### Computed mean nearest-neighbour distance and surface energy for films that contain magnesium

For 10 films that contain magnesium, the mean nearest-neighbour distance and surface energy come from calculations with rigid-ion Morse in LAMMPS 22 Jul 2025. The table collects them.

| crystal | crystal structure | film | mean nearest-neighbour distance (Å) | surface energy (J/m²) |
|---|---|---|---|---|
| Mg2Sn3O8(100) | C2/m | 9.9 Å | 1.997 | 0.59 |
| MgSnO3(0001) | R-3 | 4.8 Å | 1.973 | 0.92 |
| Mg3Zn2O5(010) | Immm | 8.6 Å | 2.095 | 1.07 |
| SrMgO2(001) | Pnma | 5.7 Å | 2.042 | 1.08 |
| MgO(10-10) | wurtzite | 17.2 Å | 1.966 | 1.22 |
| MgZn2O3(11-20) | P3m1 | 4.8 Å | 1.912 | 1.29 |
| MgSiO3(001) | C2/m | 11.1 Å | 1.675 | 1.60 |
| Mg2SnO4(100) | Pbam | 5.2 Å | 1.977 | 1.66 |
| Mg3ZnO4(11-20) | R-3m | 4.5 Å | 2.059 | 2.03 |
| MgNiO2(11-20) | R-3m | 9.0 Å | 2.048 | 2.04 |

The mean nearest-neighbour distance ranges from 1.675 Å for MgSiO3(001) to 2.095 Å for Mg3Zn2O5(010). Here the surface energy and the mean nearest-neighbour distance seem unrelated. Neither tracks the other in a clear way.